Listed below are 11 point defects in crystals that contain tantalum. For each, the density of states near the Fermi level and outward shift of the neighbours were calculated with PBE, using VASP.

| crystal | crystal structure | defect | DOS within 0.4 eV of the Fermi level (states/eV per atom) | mean outward shift of neighbours (Å) |
|---|---|---|---|---|
| ScTaN2 | P6_3/mmc | Sc vacancy, cell of 31 atoms | 0.23 | 0.080 |
| Ta3NbSi4C8 | P3m1 | Ta vacancy (site 1 of 3), cell of 47 atoms | 0.26 | 0.084 |
| Ta5Si3 | I4/mcm | Ta vacancy (11-fold site), cell of 31 atoms | 0.36 | -0.041 |
| Ta6CN2 | P312 | N vacancy (site 1 of 2), cell of 26 atoms | 0.46 | 0.009 |
| HfTa2NbC4 | Cmmm | Hf vacancy, cell of 31 atoms | 0.28 | 0.024 |
| TaSiC2 | P3m1 | Si vacancy (site 2 of 2), +1.5% biaxial strain in the (0001) plane, cell of 31 atoms | 0.29 | 0.335 |
| TaW | CsCl type | W vacancy, cell of 31 atoms | 0.79 | -0.063 |
| Ta2Si | I4/mcm | Ta-on-Si antisite, cell of 24 atoms | 0.73 | 0.053 |
| Ta2NbN3 | Pmc2_1 | Nb vacancy, cell of 23 atoms | 0.25 | 0.104 |
| Ta2WMoN4 | P-6m2 | W vacancy, cell of 31 atoms | 0.37 | 0.060 |
| HfTa4C5 | Immm | Ta vacancy (site 2 of 2), cell of 29 atoms | 0.27 | 0.073 |

The density of states near the Fermi level mostly falls as the outward shift of the neighbours rises. Crystals with a larger outward shift of the neighbours usually show a lower density of states near the Fermi level. Against the trend, the density of states near the Fermi level of the Si vacancy in TaSiC2 is higher than that of the Sc vacancy in ScTaN2, at 0.29 states/eV per atom against 0.23 states/eV per atom. This holds although the outward shift of the neighbours of the Si vacancy in TaSiC2 is larger, at 0.335 Å against 0.080 Å. The outward shift of the neighbours ranges from -0.063 Å for the W vacancy in TaW to 0.335 Å for the Si vacancy in TaSiC2.